The values in the following table, the gap between filled and empty levels and maximum atomic spin moment of 13 point defects in crystals that contain lithium, were obtained from HSE06 calculations in VASP. The crystal structures had been relaxed beforehand with a different method, PBEsol.

| crystal | crystal structure | defect | gap between filled and empty levels (eV) | max. spin moment of an atom (μB) |
|---|---|---|---|---|
| Li3Sb | Fm-3m | Sb vacancy, cell of 63 atoms | 0.0 | 0.0 |
| Li4NF | I4_1/a | F vacancy, cell of 23 atoms | 0.8 | 0.0 |
| Li3Ag3BrCl5 | P3m1 | Ag vacancy (site 2 of 3), cell of 35 atoms | 0.0 | 0.1 |
| RbLiSe | P4/nmm | Li vacancy, cell of 23 atoms | 0.0 | 0.1 |
| LiTaO3 | R3c | Zr-doped, cell of 40 atoms | 0.0 | 0.2 |
| LiH2N | I-4 | Li vacancy (14-fold site), cell of 31 atoms | 0.0 | 0.2 |
| LiBrO4 | – | Se-doped, sheet, cell of 24 atoms | 1.1 | 0.2 |
| Li2SnN2 | P-3m1 | N interstitial, cell of 31 atoms | 1.5 | 0.4 |
| Li3N | P6/mmm | Li vacancy (2-fold site), cell of 31 atoms | 0.6 | 0.4 |
| Li2PdH4 | I4/mmm | Pd-on-Li antisite, cell of 28 atoms | 0.0 | 0.4 |
| LiInSi2O6 | C2/c | Ga-doped, cell of 40 atoms | 0.9 | 0.7 |
| KLiTe | P4/nmm | Ni-doped, +1.5% biaxial strain in the (001) plane, cell of 24 atoms | 2.5 | 0.9 |
| Li4H8Br3ClO4 | Pm | 25% Ni | 1.6 | 0.9 |

On the whole, the maximum atomic spin moment is larger where the gap between filled and empty levels is larger, although the rule is not strict. Not every pair fits, however. Compared with Zr-doped LiTaO3, the F vacancy in Li4NF has the larger gap between filled and empty levels, 0.8 eV against 0.0 eV, and still its maximum atomic spin moment of 0.0 μB is smaller than the 0.2 μB of Zr-doped LiTaO3.